Below are the shear modulus, Debye temperature and mean nearest-neighbour distance of 11 crystals that contain germanium, all calculated in SevenNet at the SevenNet-0 level.

```
crystal            structure  shear modulus (GPa)  elastic Debye temperature (K)  mean nearest-neighbour distance (Å)
CaGeO3      cubic perovskite               110.23                            706                                2.052
Y2SiGeO7                  Cm                49.45                            475                                1.796
PtRuSiGe              Pmn2_1                34.11                            241                                2.445
CoPtSiGe              Pmn2_1                33.05                            248                                2.365
In2Cd3GeO8                Cm                27.35                            287                                2.066
Si4Ge5Sn                  Cm                24.09                            279                                2.444
SiGe9                    R3m                15.89                            212                                2.464
Si3Ge4Pb                Amm2                 9.21                            159                                2.477
TiHg4GeSe8                C2                 9.19                            130                                2.504
GeSn3F8                   C2                 5.39                            139                                2.073
NiGe               CsCl type                 4.01                            100                                2.555
```

Where the Debye temperature is higher, the mean nearest-neighbour distance tends to be smaller. PtRuSiGe goes against this: its Debye temperature is higher than that of GeSn3F8 (241 K against 139 K), yet its mean nearest-neighbour distance is larger (2.445 Å against 2.073 Å). NiGe has the largest mean nearest-neighbour distance in the table, 2.555 Å, and Y2SiGeO7 the smallest, 1.796 Å.